We calculate the band gaps of 13 crystals that contain rubidium. We use LAK and run the calculations in VASP. The table below shows the results. The crystal structures come from an earlier relaxation with PBE. No calculation gives the mean atomic mass. We take it from the formula.

| crystal | mean atomic mass (u) | band gap (eV) |
|---|---|---|
| RbCd2Hg2As3 (P-4m2) | 117.03 | 0.0 |
| Rb3PtO2 (P4_2/mnm) | 80.58 | 0.0 |
| Rb2Pd3Te4 (Fddd) | 111.18 | 0.7 |
| CsRbSn2Br6 (P4/mmm) | 93.52 | 1.1 |
| RbLiCu2Te2 (P-3m1) | 79.12 | 1.2 |
| Rb2Pd3S4 (Fddd) | 68.72 | 1.6 |
| RbAu2Br3 (Cmcm) | 119.85 | 1.8 |
| RbIO4 (F-43m) | 46.06 | 2.7 |
| RbNaTa2O6 (P4/mmm) | 56.64 | 2.8 |
| RbLiTa2O6 (R32) | 55.03 | 2.9 |
| RbAsF6 (R-3) | 34.30 | 5.9 |
| RbClO3 (R3m) | 33.78 | 5.9 |
| RbBF4 (P4/mbm) | 28.71 | 6.9 |

Crystals with a higher mean atomic mass mostly have a smaller band gap. An exception is RbAu2Br3 against Rb3PtO2: RbAu2Br3 has the higher mean atomic mass of the two (119.85 u against 80.58 u), yet its band gap of 1.8 eV is larger than that of Rb3PtO2 (0.0 eV).